For 17 point defects in crystals that contain oxygen, the table gives the defect formation energy and maximum shift of a host atom as calculated with PBEsol in Quantum ESPRESSO.

```
crystal    crystal structure                                                                                      defect  defect formation energy (eV)  max. shift of a host atom (Å)
YVO4                I4_1/amd                                                                 V vacancy, cell of 35 atoms                          12.3                            1.7
BaTi2PbO6               P4mm                                                           Pb interstitial, cell of 31 atoms                           7.3                            1.0
HfWO5                     Pm                                                   O vacancy (site 3 of 5), cell of 27 atoms                           4.6                            0.9
RuO2                  rutile                                                            O interstitial, cell of 25 atoms                           4.6                            0.7
TiSiO4                  Cmmm                                                                Si vacancy, cell of 23 atoms                          13.3                            0.5
ZnCdO2                   R3m                                                                Zn vacancy, cell of 27 atoms                           5.4                            0.4
ReW2O9                  Cmmm                                                   O vacancy (site 2 of 4), cell of 23 atoms                           4.4                            0.4
Sc2CdO4               spinel                                                                Sc vacancy, cell of 27 atoms                          13.5                            0.3
Ag3PO4                 P-43n                                                            H interstitial, cell of 33 atoms                           0.6                            0.3
ZnBe3O4                I-42m  Zn-on-Be antisite (site 2 of 2), +0.5% biaxial strain in the (001) plane, cell of 32 atoms                           3.0                            0.2
WO3                   P4/nmm            O vacancy (next to 2 W), −1% biaxial strain in the (001) plane, cell of 31 atoms                           3.9                            0.2
K2TaNbO6              P4/mmm                                                  O vacancy (next to 2 Ta), cell of 29 atoms                           5.7                            0.1
Mg2SiGeO6                 R3                                           Si-on-Mg antisite (site 2 of 2), cell of 40 atoms                           5.7                            0.1
CuCrO2                  C2/m                                                                Cu vacancy, cell of 31 atoms                           0.6                            0.1
BaCaGe2O6             P4/mmm                                                                Ba vacancy, cell of 39 atoms                           8.2                            0.1
Zr3HfO8                 Amm2                                                   O vacancy (site 6 of 6), cell of 23 atoms                           6.2                            0.1
BaTiO3                  Pmm2                       Ba vacancy, +1.5% biaxial strain in the (100) plane, cell of 29 atoms                           9.1                            0.1
```

If we take the 3 crystals that contain titanium, their defect formation energy averages 9.9 eV. The rest average 5.6 eV. In this table, the defect formation energy and the maximum shift of a host atom show no clear relation. The defects are neutral, and their energies refer to atoms exchanged with the pure elements.